# Volume per atom, maximum zone-centre phonon frequency without LO shift and minimum optical phonon frequency in crystals of space group R-3m

The table lists the volume per atom, maximum zone-centre phonon frequency without LO shift and minimum optical phonon frequency of 21 crystals of space group R-3m, calculated with PET-OMat-S in UPET.

| crystal | volume per atom (Å³) | max. phonon at Γ, no LO shift (cm⁻¹) | min. optical phonon at Γ (cm⁻¹) |
|---|---|---|---|
| HgPb3Se4 | 28.567 | 146.40 | 17 |
| ErTlSe2 | 29.056 | 156.71 | 38 |
| TaNb | 18.756 | 197.63 | 133 |
| TaW6Mo | 16.330 | 227.30 | 121 |
| TiCu | 14.378 | 242.88 | 102 |
| CoNi6Pt | 11.573 | 248.26 | 58 |
| MnFe2CoNi12 | 11.037 | 295.19 | 103 |
| Al2NiCu5 | 12.202 | 298.58 | 87 |
| Al2Co5Pt | 12.110 | 328.22 | 95 |
| InFe6Si | 12.249 | 371.37 | 112 |
| VAgP2 | 15.456 | 376.22 | −55 |
| NbNiSi4 | 15.049 | 380.23 | 133 |
| AuIrS2 | 19.639 | 434.27 | 75 |
| RbNbN2 | 14.970 | 617.77 | −260 |
| Ga4C3 | 12.701 | 636.39 | 91 |
| HfNb4C5 | 11.629 | 636.41 | 92 |
| Hf2Ta3C5 | 11.702 | 668.61 | 81 |
| V2Si3CN4 | 9.080 | 750.10 | −110 |
| Sr3Tc2O8 | 15.577 | 811.91 | −110 |
| V2O5 | 18.059 | 1023.16 | −46 |
| B6P | 8.764 | 1033.96 | 332 |

B6P and RbNbN2 mark the two ends of the range in minimum optical phonon frequency, with 332 cm⁻¹ and −260 cm⁻¹. Across these crystals, the maximum zone-centre phonon frequency without LO shift varies without a clear dependence on the minimum optical phonon frequency. Splitting the table by whether the crystals contain vanadium gives a mean minimum optical phonon frequency of −70 cm⁻¹ for those 3 and 72 cm⁻¹ for the others. In the table, a negative phonon frequency stands for an imaginary one. Such a mode shows that the structure is unstable as given.